# Single layers: effective hole mass and minimum direct gap

Below are calculated effective hole mass and minimum direct gap for 8 single layers. Method: PBEsol, program: FLEUR.

```
crystal  hole mass (mₑ)  minimum direct gap (eV)
HfO2              1.638                     5.04
SnO2              3.570                     3.32
W2Se3S            0.444                     1.69
AlInO3            5.069                     1.63
MoSe2             0.645                     1.58
W2TeSe3           0.473                     1.49
SnS               0.159                     1.30
Sn2Se3S           0.391                     0.87
```

As a rule, though with exceptions, the effective hole mass is larger where the minimum direct gap is larger. This does not hold for HfO2 and AlInO3, though: the minimum direct gap of HfO2 is larger (5.04 eV compared with 1.63 eV), yet its effective hole mass is smaller than that of AlInO3 (1.638 mₑ compared with 5.069 mₑ). The effective hole mass runs from 0.159 mₑ for SnS up to 5.069 mₑ for AlInO3. Averaged over the 3 crystals that contain oxygen, the effective hole mass is 3.426 mₑ. For the rest it is 0.422 mₑ.